# Distance to the site's neighbours and maximum atomic spin moment of point defects in crystals that contain titanium

All entries are calculated values: the distance to the site's neighbours and maximum atomic spin moment of 8 point defects in crystals that contain titanium, computed with PBE+D3(BJ) using VASP 6.6.1.

| crystal | crystal structure | defect | mean distance to neighbours (Å) | max. spin moment of an atom (μB) |
|---|---|---|---|---|
| TiSn2S6 | P-3m1 | V-doped, cell of 36 atoms | 2.422 | 1.02 |
| TiSnS4 | P-3m1 | V-doped, cell of 24 atoms | 2.410 | 0.97 |
| ZrHfTi2S8 | P2/m | V-doped, cell of 24 atoms | 2.402 | 0.96 |
| Hf2TiSe3S3 | P3m1 | Cl-doped, cell of 36 atoms | 2.587 | 0.27 |
| TiMoTeS3 | P3m1 | 16.7% Sb | 2.860 | 0.21 |
| TiWTe2S2 | P-6m2 | As-doped, cell of 24 atoms | 2.654 | 0.16 |
| TiPI | P3m1 | Se-doped, cell of 27 atoms | 2.548 | 0.13 |
| TiBr3 | P6_3/mcm | Sn-doped, cell of 24 atoms | 2.902 | 0.08 |

A larger distance to the site's neighbours is, for most entries, accompanied by a smaller maximum atomic spin moment. Compared with V-doped ZrHfTi2S8, V-doped TiSn2S6 combines a larger distance to the site's neighbours (2.422 Å versus 2.402 Å) with a larger maximum atomic spin moment (1.02 μB versus 0.96 μB), contrary to the tendency stated above.